### Computed Young's modulus, longitudinal speed of sound and bulk modulus for crystals of space group Pm

The table below lists the Young's modulus, longitudinal speed of sound and bulk modulus of 8 crystals of space group Pm, calculated with PET-MAD-S 1.6 in UPET 0.3.1.

```
crystal,Young's modulus (GPa),longitudinal speed of sound (km/s),bulk modulus (GPa)
Cu2SeC2SN2,43,4.604,49.13
Al2Ga4In2As5N3,117,5.248,87.10
Al7GaP8,121,7.551,81.42
ZrHfTaSi,125,4.316,131.11
AlGa5As3N3,144,5.786,106.39
Zr2HfTiSi4,223,6.300,134.06
Ru3Mo3P2,264,6.312,245.68
TiTa2VC2,282,5.853,209.73
```

The highest bulk modulus belongs to Ru3Mo3P2 (245.68 GPa), the lowest to Cu2SeC2SN2 (49.13 GPa). Crystals with a higher bulk modulus generally have a higher Young's modulus as well. The tendency does not hold for Al2Ga4In2As5N3 and Al7GaP8: Al2Ga4In2As5N3 has the higher bulk modulus of the two, 87.10 GPa against 81.42 GPa, but its Young's modulus, 117 GPa, is lower than that of Al7GaP8, 121 GPa.